### Density, mean nearest-neighbour distance and net spin moment per atom of crystals that contain manganese

For 12 crystals that contain manganese I have put together the density, mean nearest-neighbour distance and net spin moment per atom below. None of these numbers are measured. They come from PBE calculations run in Quantum ESPRESSO 7.5. Only the mean atomic mass is not a calculated value here. It is taken from the formula of each crystal.

```
crystal	structure	density (g/cm³)	mean atomic mass (u)	mean nearest-neighbour distance (Å)	net moment per atom (μB)
Mn3CoN	R3m	7.264	48	1.791	1.0
V2Mn2O7	C2/m	3.872	29	1.801	0.9
Ba2MnNiO6	P4/mmm	6.464	48	2.102	0.4
MnCdS2	I-42d	4.117	58	2.433	0.0
MnCo2Si	Heusler	7.477	50	2.438	1.2
MnFe2Co2Ni	P4/mmm	8.100	57	2.459	2.2
MnCoCuPd	Pmm2	8.958	71	2.538	1.5
Mn2Ni3Pd3	P-4m2	9.438	76	2.615	1.3
Mn2Ni3Au3	P-4m2	12.772	110	2.671	1.2
Mn2Pt	Immm	11.341	102	2.711	2.6
ZrMnOsMo	I-4m2	11.442	108	2.731	0.0
MnPd3	Cu3Au type	10.292	94	2.774	1.1
```

There is a tendency for a larger mean nearest-neighbour distance to go with a higher mean atomic mass. It is a tendency, not a strict rule. Compare MnPd3 with Mn2Ni3Au3: the mean nearest-neighbour distance is 2.774 Å for MnPd3 and 2.671 Å for Mn2Ni3Au3, so MnPd3 has the larger mean nearest-neighbour distance. Even so, its mean atomic mass of 94 u is lower than the 110 u of Mn2Ni3Au3.